In the table that follows, 11 crystals that contain silver are listed together with their electron mean free path at 300 K and transverse speed of sound. These values were not measured but calculated, with PBEsol in the unnamed plane-wave code.

```
crystal	electron mean free path at 300 K (nm)	transverse speed of sound (km/s)
Al2CoAg (Heusler)	8.6	2.6
TiGa2Ag (P4/mmm)	10.6	2.7
Ag5Sn (C2)	15.4	1.6
AgMo3 (Pm-3n)	3.3	2.5
AgAu (P4/mmm)	42.1	1.5
ScAg (CsCl type)	4.9	2.2
AgAu3 (Cu3Au type)	35.1	1.3
LiAg7 (Fm-3m)	34.3	1.9
AlAg (P-3m1)	17.7	2.0
TiAlAg (I4mm)	11.4	3.1
CuAg7 (Fm-3m)	40.8	2.0
```

The transverse speed of sound and the electron mean free path at 300 K largely ran against each other: a higher transverse speed of sound usually came with a shorter electron mean free path at 300 K. This did not hold for TiAlAg and AgMo3. The transverse speed of sound of TiAlAg was higher (3.1 km/s against 2.5 km/s), while its electron mean free path at 300 K was longer (11.4 nm against 3.3 nm). The electron mean free path at 300 K ranged from 3.3 nm for AgMo3 to 42.1 nm for AgAu.